### Calculated defect formation energy and maximum atomic spin moment of point defects in crystals that contain nitrogen

We calculated the defect formation energy and maximum atomic spin moment of 8 point defects in crystals that contain nitrogen with PBE as implemented in CP2K, and the values are collected in the table.

```
crystal	crystal structure	defect	defect formation energy (eV)	max. spin moment of an atom (μB)
AlGa3In4N8	P-4	N interstitial, cell of 33 atoms	3.72	0.7
Ge3N4	P6_3/m	Ge vacancy, cell of 27 atoms	8.32	1.0
Si3N4	P31c	Si vacancy (site 2 of 2), cell of 27 atoms	10.96	1.0
SiGe5N8	Pm	N vacancy (site 1 of 8), cell of 27 atoms	2.27	0.4
Si3Ge3N8	Pm	N vacancy (site 1 of 8), cell of 27 atoms	3.11	0.4
GaInN2	P3m1	In vacancy (site 2 of 3), cell of 35 atoms	5.71	0.8
GaAlN2	Pmc2_1	N vacancy (site 1 of 2), cell of 31 atoms	4.66	0.3
Al3Ga2InN6	Cm	Ga vacancy (site 2 of 2), cell of 35 atoms	6.80	0.7
```

A tendency was seen for the defect formation energy to be higher in crystals with a larger maximum atomic spin moment. The trend was broken by the N vacancy in SiGe5N8 and the N vacancy in GaAlN2: although the maximum atomic spin moment was larger for the N vacancy in SiGe5N8 (0.4 μB) than for the N vacancy in GaAlN2 (0.3 μB), the defect formation energy of the N vacancy in SiGe5N8 was lower, at 2.27 eV against 4.66 eV. All defects were neutral, and their energies refer to atoms exchanged with the pure elements.